**Calculated effective electron mass and band gap for crystals that contain oxygen**

The table lists the effective electron mass and band gap of 12 crystals that contain oxygen, calculated with GLLB-SC in GPAW 26.7.0. A relaxation with PBE provides the crystal structures used here. The mean atomic mass does not come from the calculations. It follows from the formula.

```json
[
  {"crystal": "SiO2 (C2)", "electron mass (mₑ)": 0.64, "band gap (eV)": 10.17, "mean atomic mass (u)": 20.03},
  {"crystal": "HfO2 (Pnma)", "electron mass (mₑ)": 0.64, "band gap (eV)": 8.27, "mean atomic mass (u)": 70.16},
  {"crystal": "SrO (rock salt)", "electron mass (mₑ)": 0.59, "band gap (eV)": 7.00, "mean atomic mass (u)": 51.81},
  {"crystal": "ZrHfO4 (P2_1)", "electron mass (mₑ)": 1.68, "band gap (eV)": 6.71, "mean atomic mass (u)": 55.62},
  {"crystal": "HfGeO4 (I4_1/a)", "electron mass (mₑ)": 0.49, "band gap (eV)": 6.67, "mean atomic mass (u)": 52.52},
  {"crystal": "SiGe3O8 (C2)", "electron mass (mₑ)": 0.59, "band gap (eV)": 6.57, "mean atomic mass (u)": 31.16},
  {"crystal": "GeO2 (P4_12_12)", "electron mass (mₑ)": 0.54, "band gap (eV)": 6.08, "mean atomic mass (u)": 34.88},
  {"crystal": "Ba3SrO4 (Pm-3m)", "electron mass (mₑ)": 0.54, "band gap (eV)": 4.89, "mean atomic mass (u)": 70.45},
  {"crystal": "SnO2 (P3_121)", "electron mass (mₑ)": 0.44, "band gap (eV)": 4.27, "mean atomic mass (u)": 50.24},
  {"crystal": "NaInO2 (R-3m)", "electron mass (mₑ)": 0.37, "band gap (eV)": 4.22, "mean atomic mass (u)": 42.45},
  {"crystal": "GeO2 (Pbcn)", "electron mass (mₑ)": 0.24, "band gap (eV)": 3.26, "mean atomic mass (u)": 34.88},
  {"crystal": "GeSnO4 (P-42_1m)", "electron mass (mₑ)": 0.23, "band gap (eV)": 2.46, "mean atomic mass (u)": 42.56}
]
```

ZrHfO4 has the largest effective electron mass in the table, 1.68 mₑ, and GeSnO4 the smallest, 0.23 mₑ. The table shows a tendency for the band gap to increase with the effective electron mass. Compare ZrHfO4 with SiO2: ZrHfO4 has the larger effective electron mass (1.68 mₑ versus 0.64 mₑ) but the smaller band gap (6.71 eV versus 10.17 eV). Crystals that contain hafnium (3 of them) reach a mean effective electron mass of 0.94 mₑ, against 0.46 mₑ for the rest.